### Crystals of two elements and their calculated formation energy and density

The formation energy and density of 11 crystals of two elements, calculated at the PET-MAD-S 1.6 level with UPET, are listed in the table. Unlike the other quantities, the mean atomic mass is fixed by the chemical formula and requires no calculation.

| crystal | formation energy (eV/atom) | mean atomic mass (u) | density (g/cm³) |
|---|---|---|---|
| AgW3 (P2/m) | 0.50 | 164.85 | 16.9 |
| WMo2 (P-3m1) | 0.00 | 125.25 | 13.1 |
| VW3 (Cmmm) | −0.07 | 150.62 | 16.3 |
| Si3P4 (I-43d) | 0.02 | 29.74 | 2.6 |
| Sn3As4 (I-43d) | 0.12 | 93.69 | 5.6 |
| Ir3Mo (Cu3Au type) | −0.28 | 168.15 | 19.2 |
| LaAl3 (P6_3/mmc) | −0.50 | 54.96 | 4.1 |
| MgIn3 (Cu3Au type) | −0.07 | 92.19 | 6.4 |
| Mo2C (Pbcn) | −0.16 | 67.97 | 9.1 |
| Ta3V (Cmmm) | 0.02 | 148.45 | 14.5 |
| Si3Ge5 (Cm) | 0.02 | 55.93 | 4.3 |

With 19.2 g/cm³, the density of Ir3Mo is the highest in the set. The lowest density, 2.6 g/cm³, is calculated for Si3P4. A broad positive correlation between mean atomic mass and density is observed, with a higher mean atomic mass mostly going together with a higher density. This tendency is not followed by Sn3As4 and Mo2C. Although the mean atomic mass of Sn3As4 is higher (93.69 u against 67.97 u), its density of 5.6 g/cm³ is lower than the 9.1 g/cm³ of Mo2C. Although the atoms of Sn3As4 are heavier than those of Mo2C, a lower density is obtained for Sn3As4, because they take up more room (27.897 Å³ against 12.437 Å³ per atom). For the 3 crystals that contain tungsten, the density averages 15.4 g/cm³, against 8.2 g/cm³ for all other entries.